Mean nearest-neighbour distance and formation energy of crystals of space group P4/m

In this section we compare 18 crystals of space group P4/m. With PBE in VASP 6.6.1, we calculate their mean nearest-neighbour distance and formation energy, which the table lists. The mean atomic mass does not come from the calculations. It follows directly from the chemical formula.

| crystal | mean nearest-neighbour distance (Å) | formation energy (eV/atom) | mean atomic mass (u) |
|---|---|---|---|
| Tl2SnPbI6 | 3.2839 | -0.6811 | 149.6 |
| Na2SnPbI6 | 3.2563 | -0.8523 | 113.3 |
| Cs2GePbI6 | 3.2489 | -1.0389 | 130.7 |
| LiAg2SbI6 | 3.0041 | -0.3255 | 110.6 |
| Y4GaPd4Bi | 2.8473 | -0.8624 | 106.0 |
| MgHf11Si8 | 2.6186 | -0.7408 | 110.6 |
| Hf4AlNi4Sn | 2.6162 | -0.5837 | 109.4 |
| Mg4GaNi5 | 2.5555 | -0.2341 | 46.0 |
| Fe5NiRh4 | 2.5482 | -0.0073 | 75.0 |
| MgTi11Si8 | 2.5080 | -0.7089 | 38.8 |
| Li4GaNi5 | 2.4469 | -0.0467 | 39.1 |
| Sr2ZrSnO6 | 2.1987 | -2.7660 | 48.1 |
| Sr2HfSnO6 | 2.1929 | -2.8105 | 56.8 |
| MnFeW4B4 | 2.1371 | -0.4083 | 88.9 |
| Sr2TiSnO6 | 2.1256 | -2.6700 | 43.8 |
| Li2BiSbO6 | 2.0914 | -1.2697 | 44.1 |
| Li2TaAsO6 | 1.9683 | -1.9642 | 36.6 |
| Li2TaPO6 | 1.8868 | -2.1647 | 32.2 |

The mean atomic mass and the mean nearest-neighbour distance mostly rise together: a higher mean atomic mass usually comes with a larger mean nearest-neighbour distance. MnFeW4B4 does not follow this trend. Its mean atomic mass is higher than that of Mg4GaNi5 (88.9 u against 46.0 u), but its mean nearest-neighbour distance is smaller (2.1371 Å against 2.5555 Å). Calculations of this kind do not show whether all of these crystals can be made, and some of them exist only on paper.